Calculated density of states near the Fermi level and Fermi velocity for elemental crystals

The table below lists 6 elemental crystals with their density of states near the Fermi level and Fermi velocity. All of these values come from PBEsol calculations run in FLEUR. One thing to keep in mind is that the structures were relaxed with r2SCAN before these calculations were done.

| crystal | structure | DOS within 0.2 eV of the Fermi level (states/eV per atom) | mean Fermi velocity (×10⁵ m/s) |
|---|---|---|---|
| Pd | R-3m | 2.3 | 2.307 |
| Sc | hcp | 2.0 | 2.273 |
| Cr | bcc | 0.7 | 5.335 |
| Sn | Pm-3m | 0.6 | 13.231 |
| Sn | I4_1/amd | 0.5 | 12.568 |
| Cu | bcc | 0.3 | 10.715 |

Roughly speaking, the crystals with the higher density of states near the Fermi level are the ones with the lower Fermi velocity, though there are exceptions. Not every pair fits. For Sn (Pm-3m) the density of states near the Fermi level is 0.6 states/eV per atom and for Cu it is 0.3 states/eV per atom, so Sn (Pm-3m) is ahead there. Its Fermi velocity, however, is higher: 13.231 ×10⁵ m/s for Sn (Pm-3m), 10.715 ×10⁵ m/s for Cu. The Fermi velocity is highest for Sn (Pm-3m) (13.231 ×10⁵ m/s) and lowest for Sc (2.273 ×10⁵ m/s).